Results for crystals that contain bromine: band gap and density

Calculations with PBE in CP2K 2026.2 give the band gap and density listed below for 17 crystals that contain bromine.

| crystal | band gap (eV) | density (g/cm³) |
|---|---|---|
| MgH4BrClO2 (Cm) | 4.268 | 2.19 |
| MnH4BrClO2 (Cm) | 2.252 | 2.54 |
| Li2BrCl (P4/mmm) | 5.355 | 2.79 |
| KBrO3 (R3m) | 3.838 | 2.98 |
| Rb2SrCaBr6 (P2_1/c) | 4.423 | 3.37 |
| Rb2BaSrBr6 (P2_1/c) | 4.345 | 3.42 |
| LiCuBrCl (R3m) | 1.130 | 3.43 |
| CsBr (CsCl type) | 4.157 | 4.07 |
| K2WBr6 (Fm-3m) | 0.000 | 4.19 |
| LiCuIBr (R3m) | 0.908 | 4.20 |
| Cs2YAgBr6 (Fm-3m) | 3.091 | 4.23 |
| CsPbIBr2 (P4/mmm) | 1.462 | 4.43 |
| In4Br3Cl (Cmmm) | 1.129 | 4.84 |
| CuBr (wurtzite) | 0.378 | 4.94 |
| La3GaBr3 (Pm-3m) | 0.000 | 5.15 |
| Nb3As3IBr2 (Cm) | 0.000 | 5.97 |
| Au4Br2N3Cl (C2) | 0.000 | 8.15 |

Crystals with a higher density tend to have a smaller band gap. The tendency does not hold for every pair. For Rb2BaSrBr6, the density is higher than for MnH4BrClO2 (3.42 g/cm³ and 2.54 g/cm³), but the band gap is larger (4.345 eV and 2.252 eV). Although the density of Rb2SrCaBr6 (3.37 g/cm³) is close to that of LiCuBrCl (3.43 g/cm³), their band gap differs clearly: 4.423 eV against 1.130 eV. Among the crystals listed, 3 contain oxygen. Their mean density is 2.57 g/cm³, compared with 4.51 g/cm³ for the rest.

With PBE, calculated band gaps are generally smaller than the measured ones. Not all of the crystals considered here are necessarily accessible, since calculations of this kind do not decide that, and some exist only on paper.